### Germanium-doped crystals: distance to the site's neighbours, change in volume per atom and substitution energy

Listed below are 11 germanium-doped crystals together with their distance to the site's neighbours, change in volume per atom and substitution energy. All values were obtained from SevenNet-l3i5+D3(BJ) calculations performed in SevenNet.

```
crystal,crystal structure,defect,mean distance to neighbours (Å),change in volume (%),substitution energy (eV)
Al2GaInN4,Pm,"Ge-doped, cell of 32 atoms",1.898,-0.15,0.78
Ga4Se3S,P3m1,"Ge-doped, cell of 32 atoms",2.469,-0.30,0.54
BaAl2Si2O8,P-3,"Ge-doped, cell of 39 atoms",1.751,1.14,3.67
InGaZnO4,R3m,"Ge-doped, cell of 28 atoms",1.885,0.38,1.36
AlInO3,P6_3/mmc,"Ge-doped, cell of 30 atoms",1.897,1.00,4.52
Cu2ZnSnSe4,I-4,"Ge-doped, cell of 32 atoms",2.442,-1.48,0.29
AlIn2N3,P3m1,"Ge-doped, cell of 24 atoms",2.008,0.89,2.27
Zn2CuAs2O8,P-1,"Ge-doped, cell of 26 atoms",1.777,-1.11,-0.01
Cu2HgSiSe4,I-4,"Ge-doped, cell of 32 atoms",2.420,0.75,0.33
TaBiO4,P-1,"Ge-doped, cell of 24 atoms",2.371,-1.68,1.26
AlN,wurtzite,"Ge-doped, +2.4% biaxial strain in the (0001) plane, cell of 72 atoms",1.913,0.64,2.87
```

Across the table, the change in volume per atom mostly rises with the substitution energy, though not in every case. Ge-doped TaBiO4 and Ge-doped Cu2HgSiSe4 run against the tendency: with a substitution energy of 1.26 eV against 0.33 eV, Ge-doped TaBiO4 has the higher substitution energy, whereas its change in volume per atom, -1.68 % against 0.75 %, is smaller. Averaged over the 5 crystals that contain aluminium, the substitution energy is 2.82 eV, while the remaining crystals average 0.63 eV.

Defect energies are given for neutral defects, with atoms exchanged with the pure elements.